# Calculated ionisation energy, mean nearest-neighbour distance and minimum direct gap for films that contain gallium

Calculations with PBEsol in GPAW gave ionisation energy, mean nearest-neighbour distance and minimum direct gap for 12 films that contain gallium, as tabulated below.

```
crystal	crystal structure	film	ionisation energy (eV)	mean nearest-neighbour distance (Å)	minimum direct gap (eV)
LiGaS2(010)	Pna2_1	7.9 Å	6.38	2.271	2.900
LiGaSe2(110)	I-42d	6.2 Å	5.93	2.389	2.344
Ga3InAs4(010)	Cm	4.1 Å	5.49	2.434	1.742
Ga2Te3(11-20)	R-3m	8.1 Å	5.26	2.621	0.810
AlGa4As5(010)	Cm	8.1 Å	5.08	2.447	1.174
Ga2In2SbAs3(010)	Cm	4.2 Å	5.07	2.494	1.602
Al4GaAs5(100)	I-4	13.5 Å	4.95	2.478	0.603
GaAlAs2(110)	Pmn2_1	10.8 Å	4.95	2.485	1.002
AlGa2SbAs2(100)	Imm2	8.3 Å	4.81	2.486	0.748
Al3Ga2Sb5(11-20)	R3m	8.7 Å	4.76	2.648	1.091
Ga3SbAs2(100)	I-4m2	8.2 Å	4.70	2.487	0.674
AlGa2Bi3(100)	I-4m2	9.0 Å	4.19	2.735	0.172
```

Crystals with a higher ionisation energy mostly have a smaller mean nearest-neighbour distance. Ga2Te3(11-20) and Al4GaAs5(100) do not fit this pattern. Ionisation energy is higher for Ga2Te3(11-20) (5.26 eV against 4.95 eV), while its mean nearest-neighbour distance is larger (2.621 Å against 2.478 Å). Of all entries, AlGa2Bi3(100) shows the largest mean nearest-neighbour distance and LiGaS2(010) the smallest: 2.735 Å against 2.271 Å.